# Results for crystals of space group P2/m that contain platinum: longitudinal speed of sound and lattice parameter b

The table lists longitudinal speed of sound and lattice parameter b for 11 crystals of space group P2/m that contain platinum, calculated with SevenNet-0 in SevenNet.

| crystal | longitudinal speed of sound (km/s) | b (Å) |
|---|---|---|
| Au2PdPt | 3.41 | 2.870 |
| Fe2NiPt3 | 3.97 | 2.714 |
| Cu2AgPt | 4.09 | 2.735 |
| MnNi2Pt | 4.44 | 2.739 |
| FeNi2Pt | 4.49 | 2.658 |
| FeNiPtIr | 4.56 | 2.688 |
| Ni2PdPt | 4.69 | 2.706 |
| MnFeNiPt | 4.69 | 2.609 |
| Fe4Ni5Pt | 4.99 | 2.564 |
| CoNi2Pt | 5.13 | 2.630 |
| Fe2Ni4CuPt | 5.30 | 2.581 |

- The data show a tendency for lattice parameter b to decrease as longitudinal speed of sound increases: entries with a higher longitudinal speed of sound mostly have a smaller lattice parameter b.
- MnNi2Pt and Fe2NiPt3 do not follow this tendency. MnNi2Pt has the higher longitudinal speed of sound (4.44 km/s against 3.97 km/s), but its lattice parameter b is larger (2.739 Å against 2.714 Å).
- Averaged over the 6 entries that contain iron, the lattice parameter b is 2.636 Å, compared with 2.736 Å for the rest.